## Calculated elastic constant C12 and formation energy of crystals of space group P-3m1

For this exercise we took 10 crystals of space group P-3m1 and calculated their elastic constant C12 and formation energy with SevenNet-l3i5, using SevenNet. The results are in the table.

| crystal | C12 (GPa) | formation energy (eV/atom) |
|---|---|---|
| TaMo2C2N | 230 | -0.19 |
| Ta2Co9W | 201 | -0.22 |
| TaCrN2 | 171 | -0.57 |
| MnNi9Pt2 | 153 | -0.06 |
| Ti3Ni2 | 109 | -0.18 |
| Hf8Al4CN3 | 105 | -1.02 |
| MnAg2N2 | 83 | 0.30 |
| ZnCoTe2 | 51 | -0.15 |
| Li3Bi2PS6 | 40 | -0.58 |
| Cs4PtRhF12 | 16 | -2.24 |

We also compared the formation energy with the elastic constant C12, but in this table the two showed no clear relation. TaCrN2 and Li3Bi2PS6 had nearly the same formation energy (-0.57 eV/atom and -0.58 eV/atom), but their elastic constant C12 differed clearly: 171 GPa against 40 GPa. The elastic constant C12 was highest for TaMo2C2N at 230 GPa and lowest for Cs4PtRhF12 at 16 GPa. Averaged over the 3 crystals that contain tantalum, the elastic constant C12 was 201 GPa. Averaged over the others, it was 80 GPa.